This table holds calculated values of the density, volume per atom and formation energy for 6 crystals that contain strontium. The calculations were done in GPAW at the PBEsol+D3 level. The mean atomic mass is simply worked out from the formula, so it is not a result of the calculations.

| crystal | structure | mean atomic mass (u) | density (g/cm³) | volume per atom (Å³) | formation energy (eV/atom) |
|---|---|---|---|---|---|
| SrAl2Bi2 | P6_3/mmc | 111.91 | 6.01 | 30.942 | -0.28 |
| SrCaSn2O6 | P4/mmm | 46.11 | 5.88 | 13.018 | -2.29 |
| SrAl2As2 | P6_3/mmc | 58.29 | 4.03 | 24.017 | -0.67 |
| SrHF | P4/nmm | 35.88 | 3.76 | 15.830 | -2.28 |
| CsSrCl3 | cubic perovskite | 65.38 | 3.14 | 34.594 | -2.48 |
| SrAl2P2 | P6_3/mmc | 40.71 | 3.07 | 22.052 | -0.75 |

There is a general tendency for the volume per atom to be larger in crystals whose mean atomic mass is higher. Not every pair follows this. Although SrAl2Bi2 has a higher mean atomic mass than CsSrCl3 (111.91 u against 65.38 u), its volume per atom is smaller (30.942 Å³ against 34.594 Å³). For the volume per atom, the two extremes are CsSrCl3, at 34.594 Å³, and SrCaSn2O6, at 13.018 Å³.